For 10 crystals of space group P2_1/c, we calculated band gaps with HSEsol in VASP. The results are in the table. The structures were relaxed beforehand with PBEsol. The mean atomic mass is not a calculated result. It follows from the formula.

```
crystal    mean atomic mass (u)  band gap (eV)
IrAs2                    114.02           1.50
Pb2O3                     92.48           1.94
HfO2                      70.16           5.54
Ag2Te                    114.45           0.00
CdP4                      47.26           0.82
Sc2ZnSiO6                 27.94           6.24
TiO2                      26.62           3.66
AgSb2                    117.13           0.70
CdSb4                    119.89           0.00
OsSbSe                   130.32           1.83
```

Where the band gap is larger, the mean atomic mass is usually lower. The trend fails for OsSbSe and Ag2Te. OsSbSe has the larger band gap of the two, 1.83 eV against 0.00 eV. Still, its mean atomic mass is higher, at 130.32 u against 114.45 u.